For 7 crystals that contain vanadium, maximum atomic spin moment and formation energy were calculated with PBE, using VASP. The results are tabulated below.

```
crystal     structure  max. spin moment of an atom (μB)  formation energy (eV/atom)
V5Co4As4         I4/m                              0.93                      −0.337
V2CO           P4/mmm                              1.04                      −1.019
HfV2MoSe8        Cmmm                              1.31                      −0.605
V11FeB8          P2/m                              1.48                      −0.705
V3Mn2CoC        Fd-3m                              1.85                      −0.226
V2In3Ir      P6_3/mmc                              2.20                       0.343
V2AgPd2Sb4     I4/mmm                              2.58                       0.102
```

Formation energy is highest for V2In3Ir, at 0.343 eV/atom, and lowest for V2CO, at −1.019 eV/atom. Formation energy and maximum atomic spin moment tend to rise together: where formation energy is higher, maximum atomic spin moment is usually larger. Compare V5Co4As4 and V11FeB8: formation energy is −0.337 eV/atom and −0.705 eV/atom, maximum atomic spin moment is 0.93 μB and 1.48 μB. So V5Co4As4 has the higher formation energy but the smaller maximum atomic spin moment.